Calculated Poisson's ratio, shear modulus and Debye temperature of crystals of three elements

The table lists the calculated Poisson's ratio, shear modulus and Debye temperature of 8 crystals of three elements, obtained with MACE-MPA-0 in MACE 0.3.16. The mean atomic mass follows from the formula and is not a calculated result.

| crystal | Poisson's ratio | shear modulus (GPa) | mean atomic mass (u) | elastic Debye temperature (K) |
|---|---|---|---|---|
| Pb2SeS (Pmn2_1) | 0.289 | 19.1 | 131.36 | 172.28 |
| Mn2TeSe (P4/mmm) | 0.260 | 27.5 | 79.11 | 253.75 |
| PtIrSi (Pm) | 0.411 | 42.9 | 138.46 | 227.43 |
| CrRuAs2 (Pmc2_1) | 0.279 | 56.8 | 75.73 | 350.74 |
| Sc3S2N (Immm) | 0.213 | 70.1 | 35.50 | 567.23 |
| B3AsP2 (Cm) | 0.251 | 96.2 | 28.22 | 721.32 |
| Ta5NbC3 (Cm) | 0.325 | 113.1 | 114.85 | 398.56 |
| TaAlIr2 (P4/mmm) | 0.301 | 124.6 | 148.09 | 371.35 |

- PtIrSi has the highest Poisson's ratio in the table (0.411), and Sc3S2N has the lowest Poisson's ratio (0.213).
- As a tendency, a higher mean atomic mass is found together with a higher Poisson's ratio.
- Against this tendency, PtIrSi has a higher Poisson's ratio than TaAlIr2 (0.411 and 0.301) and still a lower mean atomic mass (138.46 u and 148.09 u).